### Table of minimum direct gap and volume per atom for crystals that contain oxygen

The table lists the calculated minimum direct gap and volume per atom of 9 crystals that contain oxygen. All values were obtained with revPBE+U in VASP.

| crystal | minimum direct gap (eV) | volume per atom (Å³) |
|---|---|---|
| Mg3ZnO4 (Cmmm) | 3.75 | 9.7 |
| Mg3ZnO4 (R-3m) | 3.71 | 9.7 |
| Mg3ZnO4 (P4/mmm) | 3.61 | 9.7 |
| Mg3ZnO4 (Pm-3m) | 3.40 | 9.7 |
| Sr2TiSnO6 (P4/mmm) | 2.90 | 13.5 |
| MgMoPb2O6 (I4/m) | 2.19 | 13.3 |
| MgMoPb2O6 (C2/m) | 2.11 | 13.3 |
| MgMoPb2O6 (Fm-3m) | 2.05 | 13.3 |
| MgZnCd2O4 (P3m1) | 0.36 | 14.7 |

In most cases, a larger minimum direct gap goes with a smaller volume per atom. Sr2TiSnO6 and MgMoPb2O6 (C2/m) depart from this tendency. The minimum direct gap of Sr2TiSnO6 is larger (2.90 eV against 2.11 eV), but its volume per atom is larger (13.5 Å³ against 13.3 Å³). Of all entries, Mg3ZnO4 (Cmmm) has the largest minimum direct gap (3.75 eV) and MgZnCd2O4 the smallest minimum direct gap (0.36 eV).